Entries: 10 sheets that contain sulfur. Columns: effective hole mass and effective electron mass, as calculated with GLLB-SC in GPAW 26.7.0. Relaxation was done separately, with rev-vdW-DF2, ahead of these calculations.

\begin{tabular}{lrrr}
\hline
crystal & form & hole mass (mₑ) & electron mass (mₑ) \\
\hline
Ge2Sn2Se3S & single layer & 0.2 & 0.23 \\
PdPtSe2S2 & single layer & 0.8 & 1.00 \\
Sn2SeS & 2 layers & 0.3 & 0.18 \\
ZnSnS2 & single layer & 2.1 & 0.61 \\
Mo2SeS3 & 2 layers & 1.3 & 0.51 \\
Ge2SeS & 2 layers & 0.4 & 0.26 \\
WS2 & single layer & 0.4 & 0.31 \\
GeSnSeS & 2 layers & 0.5 & 0.50 \\
Ge4TeSeS2 & 2 layers & 0.5 & 0.22 \\
MoS2 & 2 layers & 1.1 & 0.46 \\
\hline
\end{tabular}

Where the effective hole mass is larger, the effective electron mass is larger in most cases. Not every pair follows this. For Mo2SeS3 the effective hole mass is 1.3 mₑ, for PdPtSe2S2 it is 0.8 mₑ, yet the effective electron mass of Mo2SeS3, at 0.51 mₑ, is smaller than the 1.00 mₑ of PdPtSe2S2. A further exception: Ge4TeSeS2 has the larger effective hole mass (0.5 mₑ against 0.4 mₑ), yet its effective electron mass is smaller than that of Ge2SeS (0.22 mₑ against 0.26 mₑ).